We calculated the minimum direct gap and mean nearest-neighbour distance of 14 crystals of four elements with LAK, using VASP. The results are shown in the table below.

| crystal | minimum direct gap (eV) | mean nearest-neighbour distance (Å) |
|---|---|---|
| In2CuPSe2 (I-4m2) | 0.251 | 2.5331 |
| GaBPN (Pmc2_1) | 1.059 | 1.8095 |
| Sr2ScNbO6 (P4/mmm) | 1.328 | 2.1613 |
| SrCaAsI (Pmm2) | 1.482 | 2.9625 |
| Cs2Cd2Br3Cl3 (R-3m) | 1.969 | 2.9392 |
| YSc2Ga2N5 (R3m) | 2.030 | 2.2334 |
| BaSrFeH6 (F-43m) | 2.184 | 1.9036 |
| ScZnAsSe (R3m) | 2.308 | 2.5310 |
| MgZn2SeS2 (P3m1) | 2.559 | 2.4098 |
| Sr2TaBiO6 (R-3) | 3.063 | 2.1449 |
| Ba2ScNbO6 (Fm-3m) | 3.210 | 2.2281 |
| Li2TaNbO6 (R3) | 4.157 | 1.9608 |
| Sr2ZrHfO6 (P4/mmm) | 4.502 | 2.2406 |
| Sr2TaGaO6 (Fm-3m) | 4.638 | 2.1535 |

The crystal with the largest mean nearest-neighbour distance is SrCaAsI (2.9625 Å), and the one with the smallest mean nearest-neighbour distance is GaBPN (1.8095 Å). Sorting the crystals by minimum direct gap does not bring any order into the mean nearest-neighbour distance. In this table, the two properties are not clearly related.